**Crystals of space group Imm2: product of resistivity and mean free path and lattice parameter b**

This table covers 9 crystals of space group Imm2. Its columns give the product of resistivity and mean free path and lattice parameter b. The numbers come from PBEsol calculations run in the unnamed plane-wave code. The column with the mean atomic mass needs no calculation. You can get it from the formula alone.

| crystal | resistivity × mean free path (×10⁻¹⁶ Ω m²) | mean atomic mass (u) | b (Å) |
|---|---|---|---|
| TiTaVC3 | 9.6 | 52.6 | 4.304 |
| Ti2VMoN2 | 14.9 | 45.1 | 4.189 |
| ZrMo2CN2 | 10.6 | 53.9 | 4.323 |
| VMoN2 | 8.7 | 43.7 | 5.435 |
| NbWC2 | 9.7 | 75.2 | 5.699 |
| HfTaWC3 | 8.9 | 96.6 | 4.458 |
| Ti2NbMoN2 | 12.8 | 52.1 | 4.237 |
| WMoN2 | 6.0 | 77.0 | 5.697 |
| Ti2RuMoN2 | 18.8 | 53.5 | 4.183 |

Let us start with the product of resistivity and mean free path. Ti2RuMoN2 has the largest product of resistivity and mean free path in the table, at 18.8 ×10⁻¹⁶ Ω m². WMoN2 has the smallest, at 6.0 ×10⁻¹⁶ Ω m². A pattern appears when we sort by product of resistivity and mean free path. As the product of resistivity and mean free path becomes larger, the lattice parameter b mostly becomes smaller. Some crystals may break the pattern.

Be careful with this trend. For NbWC2, the product of resistivity and mean free path is 9.7 ×10⁻¹⁶ Ω m² and the lattice parameter b is 5.699 Å. For VMoN2, the product of resistivity and mean free path is 8.7 ×10⁻¹⁶ Ω m² and the lattice parameter b is 5.435 Å. Here the larger product of resistivity and mean free path comes with a lattice parameter b that is larger. Some crystals contain titanium. There are 4 of them. On average, their product of resistivity and mean free path is 14.0 ×10⁻¹⁶ Ω m². For the others, the average is 8.8 ×10⁻¹⁶ Ω m².